### Calculated values of elastic constant C44, minimum optical phonon frequency and shear modulus across crystals of four elements

This table summarises the elastic constant C44, minimum optical phonon frequency and shear modulus of 12 crystals of four elements. Each value comes from a PET-OMat-S calculation run in UPET.

| crystal | C44 (GPa) | min. optical phonon at Γ (cm⁻¹) | shear modulus (GPa) |
|---|---|---|---|
| Ca2MgNiO6 (P4/mmm) | 3.06 | -95.9 | 20 |
| Na4PdPtC4 (P-3m1) | 8.83 | 42.0 | 23 |
| BeCdHgSe3 (P3m1) | 15.19 | 22.3 | 16 |
| In2CoNiBi2 (R3m) | 34.34 | 61.7 | 27 |
| Al2In2CoAu (R-3m) | 37.87 | 77.6 | 32 |
| Ru3Mo3SiGe2 (P-6) | 78.06 | 55.8 | 79 |
| Sc4AlIn2N7 (R3m) | 96.92 | 67.5 | 113 |
| MnFeNi4Pd2 (P-4m2) | 104.75 | 112.8 | 76 |
| ZrHfCN (P3m1) | 116.99 | 159.6 | 144 |
| ZrHf2CN2 (I4/mmm) | 135.42 | 122.7 | 158 |
| Ta4AlGeC2 (P-6m2) | 140.37 | 63.5 | 108 |
| ZrTi2WN4 (P-3m1) | 158.04 | 91.4 | 151 |

On the whole, the shear modulus tends to rise with the minimum optical phonon frequency. The tendency does not hold for MnFeNi4Pd2 and Sc4AlIn2N7. The minimum optical phonon frequency is 112.8 cm⁻¹ for MnFeNi4Pd2 and 67.5 cm⁻¹ for Sc4AlIn2N7, while the shear modulus is 76 GPa and 113 GPa respectively, so the shear modulus of MnFeNi4Pd2 is lower. A second departure from the trend is found for Al2In2CoAu and Ru3Mo3SiGe2. Although the minimum optical phonon frequency of Al2In2CoAu is higher (77.6 cm⁻¹ compared with 55.8 cm⁻¹), its shear modulus is lower, at 32 GPa against 79 GPa for Ru3Mo3SiGe2. A negative value in the table denotes an imaginary frequency, which indicates that the structure is not stable in this form.